### Crystals that contain lithium: formation energies

For 13 crystals that contain lithium we have calculated the formation energies with PBE, using Quantum ESPRESSO 7.5, and the results are collected in the following table. The mean atomic mass needs no calculation of this kind, since the formula determines it.

```
crystal    structure  formation energy (eV/atom)  mean atomic mass (u)
Na2LiFeF6      P-3m1                      -2.493                    22
Li2VZnO4       P-6m2                      -1.969                    24
LiFeO2           R3m                      -1.469                    24
Li2TiO3         C2/m                      -2.415                    18
Li2BC2        I4/mmm                       0.690                    10
Li2TaVO6          R3                      -2.484                    34
LiNbS3           R3c                      -0.942                    39
Li2Be2TeC       P4mm                      -0.085                    29
LiCuRu2O6        R32                      -1.011                    37
Li2ZnSnS4     Pmn2_1                      -0.909                    41
Li4SeS          R-3m                      -1.309                    23
LiTa2AuO6         R3                      -2.170                    66
LiRu6P4        P-6m2                      -0.536                    67
```

The formation energy spans a range from -2.493 eV/atom for Na2LiFeF6 up to 0.690 eV/atom for Li2BC2. The mean atomic mass and the formation energy do not appear to be related in any clear way for these crystals. Among the 6 crystals that contain oxygen, the mean formation energy is -1.920 eV/atom. The remaining crystals have a mean of -0.798 eV/atom.